Density of states near the Fermi level, formation energy and lattice parameter a of crystals of the Cu3Au type

We calculated the density of states near the Fermi level, formation energy and lattice parameter a of 7 crystals of the Cu3Au type with r2SCAN in GPAW 26.7.0. The table gives the values.

```
crystal  DOS within 0.2 eV of the Fermi level (states/eV per atom)  formation energy (eV/atom)   a (Å)
Nb3Sn                                                        0.948                       -0.14  4.2129
AgPt3                                                        0.883                        0.01  3.9780
LaIn3                                                        0.510                       -0.60  4.7624
VMn3                                                         1.369                        0.41  3.5583
Nb3Ga                                                        1.119                       -0.18  4.0943
Mn3Pb                                                        1.134                        0.20  4.1744
Al3Ag                                                        0.322                        0.07  4.0417
```

The lattice parameter a ranged from 3.5583 Å for VMn3 to 4.7624 Å for LaIn3, so these two crystals had the smallest and the largest lattice parameter a in the set. On the whole, the formation energy was lower where the lattice parameter a was larger, although the tendency was not strict. Against this tendency, Mn3Pb had a larger lattice parameter a than AgPt3 (4.1744 Å against 3.9780 Å) but a formation energy that was higher (0.20 eV/atom against 0.01 eV/atom).